Calculations with PBEsol, run in VASP, supplied the heat capacity at 300 K and density of states near the Fermi level of the 6 crystals of space group P2_13 collected in the table below.

```
crystal  isobaric heat capacity at 300 K (J/(K·mol of atoms))  DOS within 0.2 eV of the Fermi level (states/eV per atom)
TcSi                                                    22.35                                                       0.71
ReSi                                                    22.54                                                       0.65
AlRu                                                    22.92                                                       0.76
AlPd                                                    23.30                                                       0.27
GaPd                                                    24.64                                                       0.27
GaPt                                                    24.78                                                       0.21
```

At one end of the range stands GaPt, whose heat capacity at 300 K of 24.78 J/(K·mol of atoms) is the highest here. At the other end is TcSi, with 22.35 J/(K·mol of atoms). As a rule, crystals with a higher heat capacity at 300 K here have a lower density of states near the Fermi level, though the pattern is not without exceptions. The comparison between AlRu and TcSi breaks the pattern. The heat capacity at 300 K is 22.92 J/(K·mol of atoms) for AlRu and 22.35 J/(K·mol of atoms) for TcSi, but the density of states near the Fermi level of AlRu, 0.76 states/eV per atom, is higher than the 0.71 states/eV per atom found for TcSi.